## Crystals that contain nickel compared by density of states near the Fermi level, mean nearest-neighbour distance, density and Poisson's ratio

The table lists density of states near the Fermi level, mean nearest-neighbour distance, density and Poisson's ratio for 6 crystals that contain nickel. All values were calculated with HISS in the unnamed plane-wave code.

```
crystal	DOS within 0.2 eV of the Fermi level (states/eV per atom)	mean nearest-neighbour distance (Å)	density (g/cm³)	Poisson's ratio
Sr2NiCuP2 (P-6m2)	0.176	2.59	4.93	0.2658
Sr2NiCuAs2 (P-6m2)	0.184	2.67	5.66	0.2688
Sr2NiCuSb2 (P-6m2)	0.199	2.83	5.82	0.2819
NiSi2 (fluorite)	0.222	2.32	4.99	0.3487
NiCuPd4Sn2 (Pmmm)	0.293	2.69	10.85	0.3487
NiMo3 (Pm-3n)	0.710	2.48	10.29	0.3221
```

Sorting by density of states near the Fermi level roughly sorts by Poisson's ratio too. The crystals with a higher density of states near the Fermi level mostly show a higher Poisson's ratio. NiMo3 goes against this trend. Its density of states near the Fermi level is higher than that of NiSi2, 0.710 states/eV per atom against 0.222 states/eV per atom. Yet its Poisson's ratio is lower, 0.3221 against 0.3487.

The 3 crystals that contain strontium have a mean Poisson's ratio of 0.2722. The others average 0.3398. Down one group: Sr2NiCuP2 0.2658, Sr2NiCuAs2 0.2688, Sr2NiCuSb2 0.2819. The Poisson's ratio rises at each step.